Crystals that contain yttrium: volume per atom, formation energy and minimum direct gap

This table gathers calculated volume per atom, formation energy and minimum direct gap for 13 crystals that contain yttrium. The calculations were done in Quantum ESPRESSO 7.5 with PBEsol.

| crystal | structure | volume per atom (Å³) | formation energy (eV/atom) | minimum direct gap (eV) |
|---|---|---|---|---|
| YGa2N3 | Immm | 11.2 | -0.65 | 0.995 |
| YSc2InN4 | C2/m | 12.3 | -1.44 | 1.247 |
| CsYCdN2 | P-4m2 | 23.9 | -0.43 | 1.298 |
| Y2In3N5 | R-3m | 13.2 | -0.68 | 1.337 |
| YSc2GaN4 | R-3m | 11.5 | -1.49 | 1.371 |
| YGa2N3 | I-4m2 | 13.3 | -0.79 | 1.630 |
| BaYSe2F | P4/mmm | 26.4 | -2.55 | 1.688 |
| YScAl2N4 | Pm | 13.1 | -1.43 | 2.656 |
| YAgO2 | R-3m | 16.2 | -2.32 | 3.030 |
| LaYTaNbO8 | P2 | 12.8 | -3.28 | 3.756 |
| YAlO3 | P6_3/mmc | 11.7 | -3.34 | 3.945 |
| YScAl2O6 | P-3m1 | 10.9 | -3.32 | 4.223 |
| YScSi2O7 | C2 | 12.1 | -3.30 | 4.949 |

The minimum direct gap and the formation energy mostly move in opposite directions here. The tendency does not hold everywhere. Compare Y2In3N5 and YSc2InN4: the minimum direct gap is 1.337 eV for Y2In3N5 and 1.247 eV for YSc2InN4, while the formation energy is -0.68 eV/atom for Y2In3N5 and -1.44 eV/atom for YSc2InN4, so the formation energy of Y2In3N5 is higher. We find a further case in YScAl2N4 and YSc2GaN4. With 2.656 eV, the minimum direct gap of YScAl2N4 is larger than the 1.371 eV of YSc2GaN4, yet the formation energy of YScAl2N4, -1.43 eV/atom, is higher than that of YSc2GaN4, -1.49 eV/atom. YScSi2O7 has the largest minimum direct gap here, 4.949 eV, while YGa2N3 (Immm) has the smallest minimum direct gap, 0.995 eV.